## Crystals that contain gold: density and volume per atom

Using the unnamed code with HSE03, we calculated the density and volume per atom for 8 crystals that contain gold. The table shows what came out. Unlike the other columns, the mean atomic mass is not calculated here but taken from the formula.

```
crystal,density (g/cm³),mean atomic mass (u),volume per atom (Å³)
AuPd5C2 (C2),11.60,94.14,13.47
CuAuSn (R-3m),10.83,126.41,19.39
In2Au2PdSb (R3m),10.36,141.96,22.75
In2CuAu2Sb (R3m),9.94,134.81,22.53
In2Au2SnSb (R3m),9.58,144.01,24.95
AuSn4 (Ccce),8.77,134.36,25.44
AuGe4 (Ccce),8.50,97.50,19.05
AuSi4 (Ccce),6.37,61.86,16.12
```

The highest density belongs to AuPd5C2 (11.60 g/cm³). The lowest density belongs to AuSi4 (6.37 g/cm³). Sorting by density leaves the mean atomic mass without a clear pattern.